**Notes on minimum direct gap and ionisation energy of films with (0001) faces**

I ran HSE06@PBE calculations in GPAW 26.7.0 for 9 films with (0001) faces and collected their minimum direct gap and ionisation energy in the table below. I did not relax the structures with the method used for these numbers. They were relaxed with PBEsol first.

```
crystal	crystal structure	film	minimum direct gap (eV)	ionisation energy (eV)
Lu2O3(0001)	P-3m1	17.2 Å	5.7	7.914
In2S3(0001)	R-3c	5.9 Å	2.3	6.496
K3Sb(0001)	P6_3/mmc	21.4 Å	1.0	2.723
La2O3(0001)	P-3m1	6.0 Å	5.5	6.689
Al5InO9(0001)	–	13 Å, In at the surface	3.6	5.754
CaMg2Bi2(0001)	P-3m1	22.8 Å	1.2	3.996
SiO2(0001)	P3_121	7.3 Å	5.6	9.864
Ga2Se3(0001)	P6_122	16.0 Å	1.9	6.347
Rb3Sb(0001)	P6_3/mmc	22.3 Å	0.9	2.466
```

As a rule in this table, a larger minimum direct gap goes together with a higher ionisation energy. Lu2O3(0001) and SiO2(0001) go against this. Lu2O3(0001) has the larger minimum direct gap of the two, 5.7 eV compared with 5.6 eV, but its ionisation energy, 7.914 eV, is lower than the 9.864 eV of SiO2(0001). SiO2(0001) has the highest ionisation energy in the table, 9.864 eV, and Rb3Sb(0001) has the lowest ionisation energy, 2.466 eV.